### Crystals of space group I4/mcm: elastic constant C44, Poisson's ratio and elastic constant C33

This table contains 10 crystals of space group I4/mcm. Their elastic constant C44, Poisson's ratio and elastic constant C33 were computed with PBEsol in the unnamed plane-wave code.

<table>
<tr><th>crystal</th><th>C44 (GPa)</th><th>Poisson's ratio</th><th>C33 (GPa)</th></tr>
<tr><td>Th2GaH4</td><td>65</td><td>0.2480</td><td>207</td></tr>
<tr><td>KInS2</td><td>10</td><td>0.2562</td><td>97</td></tr>
<tr><td>GaTlTe2</td><td>18</td><td>0.2592</td><td>70</td></tr>
<tr><td>Ti5AlSb2</td><td>53</td><td>0.2699</td><td>220</td></tr>
<tr><td>CoGe2</td><td>53</td><td>0.2819</td><td>283</td></tr>
<tr><td>RuSn2</td><td>66</td><td>0.2831</td><td>223</td></tr>
<tr><td>RuGe2</td><td>80</td><td>0.2943</td><td>304</td></tr>
<tr><td>NaGaTe2</td><td>11</td><td>0.3215</td><td>74</td></tr>
<tr><td>InAu2</td><td>26</td><td>0.3621</td><td>117</td></tr>
<tr><td>Th2Pd</td><td>29</td><td>0.3815</td><td>119</td></tr>
</table>

- With 304 GPa, the elastic constant C33 of RuGe2 is the highest in the table. That of GaTlTe2, 70 GPa, is the lowest.
- As a rule, crystals whose elastic constant C44 is higher also have a higher elastic constant C33.
- An exception is formed by GaTlTe2 and KInS2: GaTlTe2 has the higher elastic constant C44 (18 GPa against 10 GPa), yet its elastic constant C33 is lower (70 GPa against 97 GPa).